## Lattice parameter c, Debye temperature and lattice parameter b, crystals of space group I2_12_12_1 that contain phosphorus

The table lists lattice parameter c, Debye temperature and lattice parameter b for 8 crystals of space group I2_12_12_1 that contain phosphorus. All values are calculated with PBEsol in VASP 6.6.1.

```
crystal	c (Å)	elastic Debye temperature (K)	b (Å)
PNO	7.039	622	4.8041
BeGeAsP	10.604	465	5.2789
ZnSiAsP	10.696	420	5.4910
MgSiAsP	10.342	372	5.8752
ZnSiSbP	11.240	346	5.7269
CdSiAsP	10.745	330	5.8038
MgGeAsP	10.803	321	5.9137
CdAsP	8.075	248	7.5442
```

Mostly, a crystal with a larger lattice parameter b has a lower Debye temperature. MgSiAsP and ZnSiSbP go against this. MgSiAsP has the larger lattice parameter b (5.8752 Å against 5.7269 Å) but a higher Debye temperature (372 K against 346 K). Debye temperature is highest for PNO (622 K) and lowest for CdAsP (248 K).